I computed the minimum direct gaps for 12 crystals of four elements with PBEsol, using GPAW 26.7.0, and collect the results in the following table. The mean atomic mass is not a result of my calculations. It follows directly from the formula.

| crystal | structure | minimum direct gap (eV) | mean atomic mass (u) |
|---|---|---|---|
| ScAlGa2O6 | Cm | 3.1 | 30.7 |
| HfSi2GeO8 | P3m1 | 4.1 | 36.3 |
| BaCaTi2O6 | Fm-3m | 1.8 | 36.9 |
| KTlAs2F12 | P-1 | 5.0 | 38.8 |
| ZrHf2SiO8 | Cmm2 | 2.6 | 50.4 |
| Mg2Zn3HgS6 | P3m1 | 1.0 | 53.1 |
| Zr2HfSnS8 | I-4 | 1.1 | 61.3 |
| Ca6Sb3Br2Cl | P31m | 1.5 | 66.8 |
| BaLaBiCl8 | C2 | 3.1 | 69.9 |
| LiIn2AgSe4 | I-4 | 0.8 | 82.5 |
| MgHg2SeS2 | I-4m2 | 0.3 | 94.8 |
| NaTlSb2Se4 | C2/m | 0.6 | 98.3 |

In this table KTlAs2F12 has the largest minimum direct gap, 5.0 eV, and MgHg2SeS2 the smallest, 0.3 eV. In most cases, the crystal with the higher mean atomic mass has the smaller minimum direct gap. Not every pair follows this. For BaLaBiCl8 the mean atomic mass is 69.9 u and for Mg2Zn3HgS6 it is 53.1 u, so BaLaBiCl8 has the higher mean atomic mass, yet the minimum direct gap of BaLaBiCl8, 3.1 eV, is larger than that of Mg2Zn3HgS6, 1.0 eV. Of the crystals in the table, 3 contain selenium. Their mean minimum direct gap is 0.6 eV, against 2.6 eV for the remaining ones.

Whether all of these crystals can be made is not something these calculations show, and some exist only on paper.